**Bulk modulus and shear modulus of crystals that contain oxygen**

For 9 crystals that contain oxygen, we calculated the bulk modulus and shear modulus with PET-OMat-S, running UPET. Here is what came out. The mean atomic mass needs no calculation, since the formula fixes it.

```
crystal    structure  bulk modulus (GPa)  shear modulus (GPa)  mean atomic mass (u)
HfNbO4      P2_12_12                 201                66.71                  55.9
Y2TiCuO6      P2_1/m                 151                65.89                  38.5
TiInO3           R3c                 118                50.25                  42.1
Sr2MnFeO6     P4/mmm                 124                85.76                  38.2
PbO        rock salt                  89                35.63                 111.6
La2O3          P-3m1                 113                36.19                  65.2
MnFeAgO4        Imma                 133                38.79                  40.4
MgCu3O4           Pm                  89                22.06                  34.9
MgZnO2         P-4m2                 120                45.61                  30.4
```

Where the shear modulus is higher, the bulk modulus is usually higher too. A case that breaks the pattern is TiInO3 next to MnFeAgO4. Its shear modulus is higher, 50.25 GPa compared with 38.79 GPa, and still its bulk modulus is lower, 118 GPa compared with 133 GPa. Likewise, Sr2MnFeO6 has a higher shear modulus than Y2TiCuO6 (85.76 GPa and 65.89 GPa), while its bulk modulus is lower, with 124 GPa for Sr2MnFeO6 and 151 GPa for Y2TiCuO6. HfNbO4 and Y2TiCuO6 have almost the same shear modulus (66.71 GPa and 65.89 GPa), but their bulk modulus differs clearly, 201 GPa against 151 GPa.